### Tabulated change in volume per atom, distance to the site's neighbours and substitution energy of sulfur-doped crystals that contain selenium

For 11 sulfur-doped crystals that contain selenium, the change in volume per atom, distance to the site's neighbours and substitution energy were calculated with PET-MAD-S 1.6 in UPET 0.3.1. The results are given in the following table.

| crystal | crystal structure | defect | change in volume (%) | mean distance to neighbours (Å) | substitution energy (eV) |
|---|---|---|---|---|---|
| K3BaSe2Cl | P4/mmm | S-doped, cell of 28 atoms | -0.1 | 3.114 | 1.802 |
| Se | Pm-3m | S-doped, cell of 64 atoms | -0.3 | 2.801 | 0.663 |
| PdTeSe | P3m1 | S-doped, cell of 27 atoms | -0.7 | 2.482 | 0.146 |
| PtTeSe | P3m1 | S-doped, cell of 27 atoms | -0.6 | 2.485 | 0.095 |
| PbSe | rock salt | S-doped, cell of 32 atoms | -0.6 | 3.035 | 0.004 |
| MgHgSe2 | P-4m2 | S-doped, cell of 32 atoms | -0.9 | 2.536 | -0.154 |
| Cu3AsSe4 | I-42m | S-doped, cell of 32 atoms | -1.0 | 2.280 | -0.187 |
| OsSe2 | Pa-3 | S-doped, cell of 24 atoms | -1.0 | 2.446 | -0.192 |
| Cu3SbSe4 | I-42m | S-doped, cell of 32 atoms | -1.0 | 2.326 | -0.196 |
| Cu3PSe4 | Pmn2_1 | S-doped, cell of 32 atoms | -1.1 | 2.251 | -0.263 |
| Zn2TeSe | P2 | S-doped, cell of 24 atoms | -3.0 | 2.421 | -0.727 |

Of the crystals in the table, S-doped K3BaSe2Cl has the largest distance to the site's neighbours, at 3.114 Å, and S-doped Cu3PSe4 has the smallest, at 2.251 Å. The data indicate that distance to the site's neighbours and change in volume per atom tend to increase together. A larger distance to the site's neighbours is mostly accompanied by a larger change in volume per atom. The tendency is not followed by S-doped Zn2TeSe and S-doped Cu3AsSe4. Here S-doped Zn2TeSe has the larger distance to the site's neighbours, 2.421 Å compared with 2.280 Å, while its change in volume per atom of -3.0 % is smaller than the value of -1.0 % for S-doped Cu3AsSe4. Only neutral defects are considered here. Atoms added or removed are exchanged with the pure elements.